Results for crystals that contain oxygen: minimum direct gaps

This table collects 7 crystals that contain oxygen. Their minimum direct gaps were calculated with ABINIT 10.8.3 at the WC level. Before these calculations, the crystal structures had been relaxed with PBE. The mean atomic mass is not a calculated result. It follows directly from the formula.

```json
[
  {"crystal": "TiGe2O6", "structure": "C222", "minimum direct gap (eV)": 3.81, "mean atomic mass (u)": 32},
  {"crystal": "Si3SnO8", "structure": "C2", "minimum direct gap (eV)": 3.45, "mean atomic mass (u)": 28},
  {"crystal": "LiNbO3", "structure": "R-3c", "minimum direct gap (eV)": 2.59, "mean atomic mass (u)": 30},
  {"crystal": "BaSrTi2O6", "structure": "P4/mmm", "minimum direct gap (eV)": 1.98, "mean atomic mass (u)": 42},
  {"crystal": "NaNbO2", "structure": "P6_3/mmc", "minimum direct gap (eV)": 1.61, "mean atomic mass (u)": 37},
  {"crystal": "Sr2TiPbO6", "structure": "I4/m", "minimum direct gap (eV)": 1.50, "mean atomic mass (u)": 53},
  {"crystal": "HfSO", "structure": "half-Heusler", "minimum direct gap (eV)": 1.19, "mean atomic mass (u)": 76}
]
```

As a rule of thumb for this set, the higher the mean atomic mass, the smaller the minimum direct gap, with some exceptions. One exception is TiGe2O6. Its mean atomic mass is higher than that of Si3SnO8 (32 u against 28 u), yet its minimum direct gap is larger (3.81 eV against 3.45 eV). At the upper end of the minimum direct gap range is TiGe2O6, with 3.81 eV. At the lower end is HfSO, with 1.19 eV.